For 7 crystals of space group I4/mcm that contain oxygen, the minimum direct gaps were calculated with LAK, using VASP, and are given in the following table. Before these calculations, the structures were relaxed with PBE. The mean atomic mass given in the table is not a result of the calculations but follows directly from the chemical formula.

```
crystal,minimum direct gap (eV),mean atomic mass (u)
MgTiO3,2.86,24.03
MgGeO3,3.14,28.99
LaAlO3,4.33,42.78
LuGaO3,4.48,58.54
Ba3TiO5,3.14,59.98
GaBiO3,2.13,65.34
Ba3HfO5,3.20,74.50
```

Of all crystals listed, LuGaO3 has the largest minimum direct gap (4.48 eV) and GaBiO3 the smallest (2.13 eV). The mean atomic mass gives no reliable indication of the minimum direct gap in this set.